# Calculated defect formation energy, maximum shift of a host atom and outward shift of the neighbours for point defects in crystals that contain indium

For 7 point defects in crystals that contain indium, the defect formation energy, maximum shift of a host atom and outward shift of the neighbours were computed at the PET-OMat-S level with UPET 0.3.1. The values are given in the table.

```
crystal      crystal structure                                                                  defect  defect formation energy (eV)  max. shift of a host atom (Å)  mean outward shift of neighbours (Å)
Sc2Al3In3N8               Cmm2                       In-on-Sc antisite (site 1 of 2), cell of 32 atoms                           3.2                            0.1                                   0.1
InAlSb2                   P3m1             In-on-Sb antisite (next to 3 Al and 1 In), cell of 36 atoms                           1.6                            0.1                                   0.0
Y3InN4                    R-3m  In vacancy, +1.2% biaxial strain in the (0001) plane, cell of 31 atoms                           4.7                            0.1                                   0.1
AlInIr6                 P4/mmm                                            In vacancy, cell of 31 atoms                           2.0                            0.2                                  -0.1
Al3In2As5                   C2                       In-on-As antisite (site 3 of 3), cell of 40 atoms                           2.9                            0.2                                   0.2
GaIn5As5P                 P3m1                              As vacancy (site 5 of 5), cell of 35 atoms                           2.0                            0.2                                  -0.2
Al3Ga2InN6                P3m1                                     Al-on-In antisite, cell of 48 atoms                          -3.6                            0.2                                  -0.2
```

The data showed a general tendency for the outward shift of the neighbours to be larger where the defect formation energy was higher. One deviation concerned the In vacancy in Y3InN4 and the In-on-As antisite in Al3In2As5. Although the In vacancy in Y3InN4 had the higher defect formation energy, with 4.7 eV against 2.9 eV, its outward shift of the neighbours (0.1 Å) was smaller than that of the In-on-As antisite in Al3In2As5 (0.2 Å).

Defect energies were computed for neutral defects, taking the pure elements as the reservoir for exchanged atoms.